Calculated density of states near the Fermi level and Fermi velocity of crystals with the Heusler structure that contain tin

For this entry we calculated the density of states near the Fermi level and Fermi velocity of 7 crystals with the Heusler structure that contain tin, using LAK as implemented in VASP 6.6.1. We did not relax the structures again here. They come from an earlier relaxation with PBE. Keep in mind that the mean atomic mass is fixed by the formula and is not an output of the calculations.

| crystal | mean atomic mass (u) | DOS within 0.2 eV of the Fermi level (states/eV per atom) | mean Fermi velocity (×10⁵ m/s) |
|---|---|---|---|
| Ni2RuSn | 84.3 | 1.02 | 1.73 |
| MgNi2Sn | 65.1 | 0.51 | 6.35 |
| MgRh2Sn | 87.2 | 0.38 | 4.52 |
| MgIr2Sn | 131.9 | 0.38 | 3.66 |
| Li2MnSn | 46.9 | 0.32 | 6.66 |
| Li2CuSn | 49.0 | 0.27 | 10.94 |
| Li2MgSn | 39.2 | 0.21 | 8.76 |

On the whole, the density of states near the Fermi level goes down as the Fermi velocity goes up. Expect some exceptions. An exception to watch for is MgNi2Sn. Its Fermi velocity of 6.35 ×10⁵ m/s is above the 3.66 ×10⁵ m/s of MgIr2Sn, and still its density of states near the Fermi level (0.51 states/eV per atom) is higher than that of MgIr2Sn (0.38 states/eV per atom). Averaged over the 3 crystals that contain lithium, the density of states near the Fermi level is 0.27 states/eV per atom, compared with 0.57 states/eV per atom for the remaining ones.